**Elastic constant C11 and Debye temperature for crystals of three elements**

The table below gives calculated elastic constant C11 and Debye temperature for 12 crystals of three elements, obtained with PET-OMat-S as implemented in UPET. Mean atomic masses are included for reference and are derived from the formulae, not from the calculations.

| crystal | C11 (GPa) | elastic Debye temperature (K) | mean atomic mass (u) |
|---|---|---|---|
| TlBiTe2 (R-3m) | 49.16 | 134.7 | 167.1 |
| GaAuTe2 (R3m) | 64.54 | 139.9 | 130.5 |
| Cd6HgTe7 (R3m) | 54.90 | 149.9 | 126.3 |
| RbBiTe2 (R-3m) | 45.73 | 153.2 | 137.4 |
| ZnNi2Pb (Heusler) | 125.57 | 167.4 | 97.5 |
| CdCu3O4 (P3m1) | 132.60 | 208.3 | 45.9 |
| PdPtSi4 (R-3m) | 223.40 | 272.9 | 69.0 |
| ZnRu2Sn (P4/mmm) | 250.40 | 356.7 | 96.6 |
| SrCd3O4 (Pm-3m) | 175.47 | 363.3 | 61.1 |
| Ta3NbCo8 (P3m1) | 372.63 | 406.8 | 92.3 |
| BaCrO3 (cubic perovskite) | 174.73 | 456.7 | 47.5 |
| MoSiC2 (R3m) | 291.56 | 523.4 | 37.0 |

The values of Debye temperature span from 134.7 K (TlBiTe2) up to 523.4 K (MoSiC2). Crystals with a higher elastic constant C11 generally also have a higher Debye temperature, although the pattern is not without exceptions. The trend does not hold for ZnRu2Sn and BaCrO3. Although ZnRu2Sn has the higher elastic constant C11 of the two (250.40 GPa versus 174.73 GPa), its Debye temperature of 356.7 K is lower than that of BaCrO3 (456.7 K). Of the crystals in the table, 4 contain tellurium. Their mean Debye temperature is 144.4 K, whereas the others average 344.4 K.